### Defect formation energy, maximum shift of a host atom and outward shift of the neighbours in point defects in crystals that contain tellurium

The table lists the defect formation energy, maximum shift of a host atom and outward shift of the neighbours of 15 point defects in crystals that contain tellurium, calculated with MACE-MPA-0+D3(BJ) in MACE.

\begin{tabular}{lrrrrr}
\hline
crystal & crystal structure & defect & defect formation energy (eV) & max. shift of a host atom (Å) & mean outward shift of neighbours (Å) \\
\hline
ScBiTeO2 & Fmm2 & Bi-on-Sc antisite, −2\% biaxial strain in the (110) plane, cell of 25 atoms & 4.8 & 0.094 & 0.088 \\
Ga4TeSe2S & P3m1 & Ga-on-S antisite, cell of 32 atoms & 2.5 & 0.111 & -0.044 \\
Zn2HgTe2Se & P3m1 & Hg-on-Te antisite (next to 4 Zn), cell of 24 atoms & 2.3 & 0.183 & 0.107 \\
In4TeSeS2 & P3m1 & In-on-S antisite (site 1 of 2), cell of 32 atoms & 2.0 & 0.140 & -0.130 \\
GaInTeSe & R3m & Te-on-In antisite, +1\% biaxial strain in the (0001) plane, cell of 28 atoms & 1.8 & 0.277 & 0.150 \\
Zn3HgTe2Se2 & Pmm2 & Zn vacancy (site 3 of 3), cell of 31 atoms & 1.6 & 0.240 & -0.170 \\
GaInTe2 & P-6m2 & In-on-Te antisite (next to 3 Ga), cell of 32 atoms & 1.5 & 0.157 & -0.138 \\
Bi3Te2Se & P3m1 & Bi vacancy (site 3 of 6), cell of 35 atoms & 1.4 & 0.177 & -0.046 \\
Bi2Sb2Te3S3 & R3m & Sb vacancy (site 2 of 2), cell of 29 atoms & 1.4 & 0.153 & 0.027 \\
Sb2Te3 & Pnma & Sb vacancy (7-fold site), cell of 39 atoms & 1.1 & 0.685 & -0.119 \\
Bi3SbTe6 & R3m & Bi-on-Te antisite (site 4 of 6), cell of 30 atoms & 0.5 & 0.067 & -0.065 \\
MgHgTeSe & R3m & Mg-on-Te antisite, cell of 28 atoms & 0.3 & 1.842 & -0.162 \\
BiTe & P-3m1 & Te-on-Bi antisite (site 3 of 3), cell of 36 atoms & 0.1 & 0.057 & 0.053 \\
Sb4Te5Se & – & Se-on-Te antisite (site 2 of 3), sheet, cell of 20 atoms & -0.3 & 0.032 & -0.011 \\
BiTeI & P3m1 & I-on-Te antisite, cell of 27 atoms & -0.3 & 0.166 & 0.164 \\
\hline
\end{tabular}

In this set, outward shift of the neighbours and maximum shift of a host atom do not appear to be related in any clear way. The smallest outward shift of the neighbours in the table is that of the Zn vacancy in Zn3HgTe2Se2 (−0.170 Å), and the largest outward shift of the neighbours is that of the I-on-Te antisite in BiTeI (0.164 Å). The defects are neutral, and their energies refer to atoms exchanged with the pure elements.